# Computed values of outward shift of the neighbours, defect formation energy and maximum shift of a host atom for point defects in crystals that contain arsenic

The table below lists the outward shift of the neighbours, defect formation energy and maximum shift of a host atom of 9 point defects in crystals that contain arsenic, calculated with r2SCAN in VASP 6.6.1.

```
crystal     crystal structure                                             defect  mean outward shift of neighbours (Å)  defect formation energy (eV)  max. shift of a host atom (Å)
In4Sb2AsP                 R3m                       As vacancy, cell of 31 atoms                                −0.260                           2.5                           0.93
BaRu2As2               I4/mmm                Ru-on-As antisite, cell of 25 atoms                                −0.203                           4.7                           0.33
In2AsP                     Pm         As vacancy (site 1 of 3), cell of 23 atoms                                −0.182                           2.8                           0.55
Al3GaSb3As                R3m                       As vacancy, cell of 31 atoms                                −0.165                           3.9                           0.88
Ga5Sb2As3                  Cm  Ga-on-Sb antisite (site 2 of 2), cell of 30 atoms                                −0.159                           1.4                           0.18
Ga2In3As5                 R3m  Ga-on-In antisite (site 2 of 3), cell of 30 atoms                                −0.137                          −0.2                           0.17
GaInAs2                  P3m1                Ga-on-In antisite, cell of 36 atoms                                −0.135                          −0.2                           0.14
BaSrCd4As4              P-3m1  Cd-on-As antisite (4-fold site), cell of 30 atoms                                 0.045                           2.9                           0.10
Al7As6P                   R3m  Al-on-As antisite (site 5 of 6), cell of 42 atoms                                 0.104                           4.3                           0.20
```

There is a general tendency for the maximum shift of a host atom to be smaller in crystals whose outward shift of the neighbours is larger. Comparing the As vacancy in Al3GaSb3As with the Ru-on-As antisite in BaRu2As2 gives a counterexample. The outward shift of the neighbours is larger for the As vacancy in Al3GaSb3As (−0.165 Å against −0.203 Å), while the maximum shift of a host atom is larger (0.88 Å against 0.33 Å). The outward shift of the neighbours ranges from −0.260 Å for the As vacancy in In4Sb2AsP to 0.104 Å for the Al-on-As antisite in Al7As6P. The 3 crystals that contain antimony have a mean outward shift of the neighbours of −0.195 Å, the remaining ones a mean of −0.085 Å.

For the defect energies, the defects are neutral and atoms are exchanged with the pure elements.